## Minimum optical phonon frequency, shear modulus, bulk modulus and maximum zone-centre phonon frequency without LO shift across crystals of three elements

The minimum optical phonon frequency, shear modulus, bulk modulus and maximum zone-centre phonon frequency without LO shift shown below for 7 crystals of three elements were calculated with PET-OMat-S, with every run done in UPET.

```
crystal           min. optical phonon at Γ (cm⁻¹)  shear modulus (GPa)  bulk modulus (GPa)  max. phonon at Γ, no LO shift (cm⁻¹)
MgZnO2 (R-3m)                               152.3                   74                 153                                   521
CoRuSi2 (P2_1)                              139.8                   95                 203                                   443
Fe2CoNi3 (C2)                               134.1                   78                 186                                   283
Ti4NbN5 (Immm)                              129.6                  145                 277                                   561
Ta3NiSi4 (Pm)                                95.2                   66                 176                                   455
Ti2Al9W (P4/mmm)                             88.2                   50                 108                                   337
Ga6Sb5P (Pmm2)                               42.8                   30                  47                                   319
```

The highest shear modulus in the table, 145 GPa, is found for Ti4NbN5. At the other end, Ga6Sb5P has the lowest shear modulus, 30 GPa. There is a general trend for the bulk modulus and the shear modulus to rise together, although it does not hold for every crystal. Ta3NiSi4 goes against the trend when set beside MgZnO2. Its bulk modulus is higher, 176 GPa against 153 GPa, while its shear modulus is lower, 66 GPa against 74 GPa.